Effective electron mass and density of crystals that contain fluorine

For each of 12 crystals that contain fluorine, the following table gives the effective electron mass and density as calculated with MS2 in GPAW.

\begin{tabular}{lrr}
\hline
crystal & electron mass (mₑ) & density (g/cm³) \\
\hline
NaSrCO3F (P-6m2) & 0.67 & 2.93 \\
KSrCO3F (P-6m2) & 0.61 & 3.04 \\
RbSrCO3F (P-6m2) & 0.57 & 3.59 \\
Li3Cl2F (I4/mmm) & 0.57 & 2.09 \\
K2SiF6 (Fm-3m) & 0.56 & 2.78 \\
KF (rock salt) & 0.54 & 2.56 \\
Rb2SiF6 (Fm-3m) & 0.54 & 3.44 \\
Cs2SiF6 (Fm-3m) & 0.52 & 3.84 \\
KMgF3 (cubic perovskite) & 0.51 & 3.13 \\
Ag2SiF6 (Fm-3m) & 0.49 & 5.22 \\
KCdF3 (cubic perovskite) & 0.45 & 4.06 \\
KZnF3 (cubic perovskite) & 0.44 & 3.99 \\
\hline
\end{tabular}

Moving to entries with a larger effective electron mass, one usually finds that the density is lower. An exception is KSrCO3F: its effective electron mass (0.61 mₑ) is larger than that of KF (0.54 mₑ), yet its density, 3.04 g/cm³, is higher than that of KF (2.56 g/cm³).